The table below lists the density of states near the Fermi level and change in volume per atom of 15 point defects in crystals that contain silicon, all calculated with r2SCAN in the unnamed code.

| crystal | crystal structure | defect | DOS within 0.4 eV of the Fermi level (states/eV per atom) | change in volume (%) |
|---|---|---|---|---|
| Si4GeSn3 | P2 | 12.5% Bi | 0.163 | 5.66 |
| Ta2W3Si8Ge2 | Fmm2 | 25% Bi | 0.239 | 2.65 |
| CoPtSi2 | Pmc2_1 | 6.25% In | 0.234 | 2.00 |
| Pt3IrSi4 | Pm | 16.7% Ga | 0.230 | 1.27 |
| Si2GeSn2 | Imm2 | 12.5% As | 0.143 | 1.25 |
| NbSi5C6 | P3m1 | B-doped, cell of 48 atoms | 0.204 | 0.95 |
| HfNi2Si2 | I4/mmm | 10% Cu | 0.473 | 0.45 |
| ZrTiSi2 | Pmn2_1 | Ge-doped, cell of 32 atoms | 0.339 | 0.44 |
| HfTiSi2 | Pmn2_1 | As-doped, cell of 32 atoms | 0.325 | 0.39 |
| Ti3Ta2Si3 | Ama2 | As-doped, cell of 32 atoms | 0.714 | 0.30 |
| Ti2SiGe | Pmmm | Ga-doped, cell of 32 atoms | 0.569 | 0.17 |
| HfTiSi2Ge2 | F222 | Ta-doped, cell of 36 atoms | 0.301 | 0.00 |
| Ti2Ta2Si3Ge | Pm | As-doped, cell of 32 atoms | 0.507 | -0.06 |
| Si5Sn3 | R3m | Al-doped, cell of 32 atoms | 0.104 | -1.16 |
| Si8GeC7 | Pm | B-doped, cell of 32 atoms | 0.014 | -2.20 |

For these crystals, change in volume per atom and density of states near the Fermi level do not follow each other in any clear way.